Crystals that contain potassium: calculated electronic permittivity and Debye temperature

Calculations with PBE in Quantum ESPRESSO yielded the electronic permittivity and Debye temperature of 14 crystals that contain potassium, which are listed below.

| crystal | structure | electronic relative permittivity | elastic Debye temperature (K) |
|---|---|---|---|
| KI | rock salt | 2.810 | 129 |
| KAgSiF6 | F-43m | 2.030 | 230 |
| RbKCl2 | P4/mmm | 2.578 | 193 |
| RbKZn2F6 | Fm-3m | 2.423 | 382 |
| KF | rock salt | 1.959 | 323 |
| CsK3Br4 | Im-3m | 2.852 | 147 |
| K2SiF6 | Fm-3m | 1.853 | 249 |
| Cs3KBr4 | Im-3m | 2.902 | 126 |
| K3TlCl4 | Pm-3m | 2.780 | 178 |
| KMgF3 | cubic perovskite | 2.065 | 527 |
| KH | rock salt | 2.734 | 313 |
| K4Ag2SbAs | Amm2 | 7.133 | 165 |
| KNa3Te2 | P-4m2 | 4.135 | 169 |
| K3NaTe2 | P-4m2 | 3.694 | 147 |

The highest Debye temperature in the table is that of KMgF3, at 527 K, whereas Cs3KBr4, at 126 K, has the lowest. The Debye temperature tends to be lower where the electronic permittivity is higher, although the trend is not strict.

One departure from the trend involves KNa3Te2 and KI: KNa3Te2 has the higher electronic permittivity of the two (4.135 versus 2.810) but the higher Debye temperature (169 K versus 129 K). A further exception is found for RbKZn2F6 and K2SiF6. Although RbKZn2F6 has the higher electronic permittivity (2.423 against 1.853), its Debye temperature is higher than that of K2SiF6 (382 K against 249 K). For KAgSiF6 and KMgF3, the electronic permittivity is almost equal (2.030 and 2.065), but the Debye temperature is 230 K and 527 K, respectively. Those 5 crystals that contain fluorine show a mean Debye temperature of 342 K, whereas the others show 174 K.